### The volume per atom and density of crystals that contain germanium

Here we compare 13 crystals that contain germanium by their volume per atom and density. The values are not measured but calculated, with revPBE in GPAW 26.7.0.

| crystal | structure | volume per atom (Å³) | density (g/cm³) |
|---|---|---|---|
| W2SiGe | P-6m2 | 15.76 | 12.342 |
| HfGeO4 | P-4m2 | 11.14 | 7.831 |
| ZnGeN2 | R3m | 12.22 | 5.639 |
| ZrGeO4 | P-4m2 | 11.20 | 5.628 |
| SiGeO4 | Cmmm | 9.07 | 5.028 |
| SiGe2 | P3m1 | 23.06 | 4.160 |
| ZnGeP2 | I-42d | 20.97 | 3.958 |
| Si4Ge3 | C2/m | 20.31 | 3.857 |
| Ge2Se3S | C2 | 30.35 | 3.777 |
| SiGe | zinc blende | 22.44 | 3.727 |
| Si3Ge | P2/m | 21.55 | 3.022 |
| Si3Ge | P-3m1 | 21.56 | 3.021 |
| Mg4SiGe | P4/mmm | 22.19 | 2.469 |

Looking down the column for density, we find the highest value for W2SiGe (12.342 g/cm³) and the lowest for Mg4SiGe (2.469 g/cm³). On the whole, the volume per atom is smaller where the density is higher, though the tendency is not without exceptions. Compare W2SiGe with SiGeO4. The density of W2SiGe is 12.342 g/cm³, that of SiGeO4 5.028 g/cm³, and yet the volume per atom of W2SiGe (15.76 Å³) is larger than that of SiGeO4 (9.07 Å³). W2SiGe is the denser of the two even though its volume per atom is larger. This is because its atoms are heavier on average, 117 u against 27 u for SiGeO4, and density is the mean atomic mass divided by the volume per atom.